# Computed exciton binding energy and reflectance at 589 nm of crystals that contain oxygen

For 6 crystals that contain oxygen, the exciton binding energy and reflectance at 589 nm given below were calculated with G0W0+BSE using VASP. The geometries come from an earlier relaxation with HSE06.

| crystal | structure | binding energy of the lowest direct exciton (eV) | reflectance at 589 nm (%) |
|---|---|---|---|
| Li3BiO4 | I-43m | 0.756 | 13.0 |
| Ti2SnPbO6 | I4mm | 0.438 | 17.2 |
| Li3NbO4 | I-43m | 1.326 | 10.6 |
| GeSnO4 | I-4 | 1.219 | 6.3 |
| GeCO4 | I-4 | 1.643 | 6.9 |
| TiGeO4 | I-4 | 2.293 | 6.0 |

The reflectance at 589 nm and the exciton binding energy tend to move in opposite directions: a higher reflectance at 589 nm usually means a smaller exciton binding energy. Li3NbO4 and GeSnO4 go against this tendency: Li3NbO4 has the higher reflectance at 589 nm (10.6 % against 6.3 %), yet its exciton binding energy, 1.326 eV, is larger than that of GeSnO4, 1.219 eV. Of the crystals listed, 3 contain germanium. Their mean reflectance at 589 nm is 6.4 %, compared with 13.6 % for the others.